Calculations with PBEsol in VASP 6.6.1 give the formation energy, density and volume per atom shown here. The set holds 15 crystals of space group Amm2 that contain bromine. Mean atomic mass needs no calculation. The formula alone gives it.

```
crystal       mean atomic mass (u)  formation energy (eV/atom)  density (g/cm³)  volume per atom (Å³)
CsAg2IBrCl                   98.48                       -0.90            4.757                 34.38
CsSnIBr2                    107.67                       -1.28            4.396                 40.67
CsPbBr3                     115.96                       -1.42            4.905                 39.25
SnH5CBr3N2                   33.62                       -0.55            3.216                 17.36
Mg4AsBrCl4                   39.38                       -1.42            2.579                 25.36
Ba2Fe4P3Br3                  69.22                       -0.66            5.206                 22.08
In2BrCl                      86.25                       -0.76            4.942                 28.98
Na2PdBr3Cl                   61.08                       -1.16            3.836                 26.44
CsKPb2Br6                   106.58                       -1.38            4.615                 38.35
Li2BrCl                      32.31                       -1.68            2.756                 19.47
CsPbIBr2                    125.36                       -1.32            4.771                 43.63
Ag2BrCl                      82.77                       -0.37            6.497                 21.15
Rb2CaSnBrCl5                 58.69                       -1.81            2.961                 32.91
K2PdBr3Cl                    65.68                       -1.32            3.427                 31.83
Cu2BrCl                      60.61                       -0.22            5.891                 17.08
```

The highest formation energy belongs to Cu2BrCl (-0.22 eV/atom). The lowest formation energy belongs to Rb2CaSnBrCl5 (-1.81 eV/atom). Crystals with a higher formation energy mostly have a higher density as well. The trend is not strict. SnH5CBr3N2 goes against this. Its formation energy is higher than that of CsPbBr3, -0.55 eV/atom against -1.42 eV/atom. Yet its density is lower: 3.216 g/cm³ against 4.905 g/cm³.